### The maximum atomic spin moment, electron affinity and ionisation energy of films that contain oxygen

This table gathers maximum atomic spin moment, electron affinity and ionisation energy for 15 films that contain oxygen. All of them came from r2SCAN calculations run in the unnamed plane-wave code. All crystal structures had been relaxed beforehand using PBE.

```json
[
  {"crystal": "Cu2P2O7(110)", "crystal structure": "C2/m", "film": "5.2 Å", "max. spin moment of an atom (μB)": 0.656, "electron affinity (eV)": 6.4, "ionisation energy (eV)": 7.400},
  {"crystal": "MgZn3CdCuO6(10-10)", "crystal structure": "–", "film": "10 Å, Cu at the surface", "max. spin moment of an atom (μB)": 0.597, "electron affinity (eV)": 5.2, "ionisation energy (eV)": 6.185},
  {"crystal": "VO2(001)", "crystal structure": "rutile", "film": "4.3 Å", "max. spin moment of an atom (μB)": 0.733, "electron affinity (eV)": 5.1, "ionisation energy (eV)": 5.345},
  {"crystal": "HfVO4(110)", "crystal structure": "–", "film": "7 Å, O at the surface", "max. spin moment of an atom (μB)": 1.299, "electron affinity (eV)": 5.1, "ionisation energy (eV)": 5.203},
  {"crystal": "Ni2O3(0001)", "crystal structure": "R-3c", "film": "8.8 Å", "max. spin moment of an atom (μB)": 1.459, "electron affinity (eV)": 4.9, "ionisation energy (eV)": 5.535},
  {"crystal": "TiVO4(100)", "crystal structure": "I-4m2", "film": "3.8 Å", "max. spin moment of an atom (μB)": 0.684, "electron affinity (eV)": 4.7, "ionisation energy (eV)": 5.028},
  {"crystal": "Mg3Zn4Co2O9(010)", "crystal structure": "–", "film": "15 Å, Co at the surface", "max. spin moment of an atom (μB)": 2.378, "electron affinity (eV)": 4.6, "ionisation energy (eV)": 5.314},
  {"crystal": "Zn4NiO5(10-10)", "crystal structure": "–", "film": "14 Å, Ni at the surface", "max. spin moment of an atom (μB)": 1.517, "electron affinity (eV)": 4.6, "ionisation energy (eV)": 5.670},
  {"crystal": "TiTaO4(110)", "crystal structure": "I4_1md", "film": "9.5 Å", "max. spin moment of an atom (μB)": 0.677, "electron affinity (eV)": 4.3, "ionisation energy (eV)": 4.596},
  {"crystal": "La2AlFeO6(11-20)", "crystal structure": "R-3", "film": "11.1 Å", "max. spin moment of an atom (μB)": 3.899, "electron affinity (eV)": 4.1, "ionisation energy (eV)": 5.488},
  {"crystal": "MgCoO2(100)", "crystal structure": "Pmn2_1", "film": "9.8 Å", "max. spin moment of an atom (μB)": 2.438, "electron affinity (eV)": 3.2, "ionisation energy (eV)": 4.170},
  {"crystal": "NaFeO2(11-20)", "crystal structure": "R-3m", "film": "9.2 Å", "max. spin moment of an atom (μB)": 3.887, "electron affinity (eV)": 3.0, "ionisation energy (eV)": 3.606},
  {"crystal": "Li2VO3(010)", "crystal structure": "Cc", "film": "4.2 Å", "max. spin moment of an atom (μB)": 0.703, "electron affinity (eV)": 2.6, "ionisation energy (eV)": 3.433},
  {"crystal": "Na5La3Sm2O10(110)", "crystal structure": "–", "film": "8 Å, Sm at the surface", "max. spin moment of an atom (μB)": 4.906, "electron affinity (eV)": 2.5, "ionisation energy (eV)": 3.486},
  {"crystal": "Na5La3Dy2O10(110)", "crystal structure": "–", "film": "8 Å, Dy at the surface", "max. spin moment of an atom (μB)": 4.841, "electron affinity (eV)": 1.7, "ionisation energy (eV)": 3.105}
]
```

The maximum atomic spin moment ranged from 0.597 μB for MgZn3CdCuO6(10-10) to 4.906 μB for Na5La3Sm2O10(110). The maximum atomic spin moment and the electron affinity tended to move in opposite directions in this table. The tendency did not hold for Mg3Zn4Co2O9(010) and Li2VO3(010). Although Mg3Zn4Co2O9(010) had the larger maximum atomic spin moment, 2.378 μB against 0.703 μB, its electron affinity was larger (4.6 eV against 2.6 eV). The mean maximum atomic spin moment was 4.549 μB for the 3 crystals that contain lanthanum and 1.419 μB for the remainder.